The table below lists the lattice parameter c and volume per atom of 7 crystals of space group Cm that contain sulfur, all calculated with CHGNet 0.3.0 in the chgnet package.

| crystal | c (Å) | volume per atom (Å³) |
|---|---|---|
| Na3Y3Se5S | 7.36 | 25.637 |
| ZnCd3Se2S2 | 7.34 | 26.286 |
| MgCd5S6 | 7.22 | 25.684 |
| Mg5CdS6 | 7.04 | 23.625 |
| ZnFeSeS | 6.84 | 21.622 |
| MgMnSO | 6.24 | 14.321 |
| Li4Nb4SO7 | 5.18 | 10.907 |

The lattice parameter c spans the range from 5.18 Å for Li4Nb4SO7 to 7.36 Å for Na3Y3Se5S. As a loose trend, the volume per atom is larger in those crystals whose lattice parameter c is larger.

The comparison of Na3Y3Se5S with ZnCd3Se2S2 goes against the trend. With 7.36 Å to 7.34 Å, Na3Y3Se5S has the larger lattice parameter c, but with 25.637 Å³ to 26.286 Å³, its volume per atom is the smaller of the two. The 3 crystals that contain cadmium have a mean lattice parameter c of 7.20 Å, against 6.41 Å for the rest.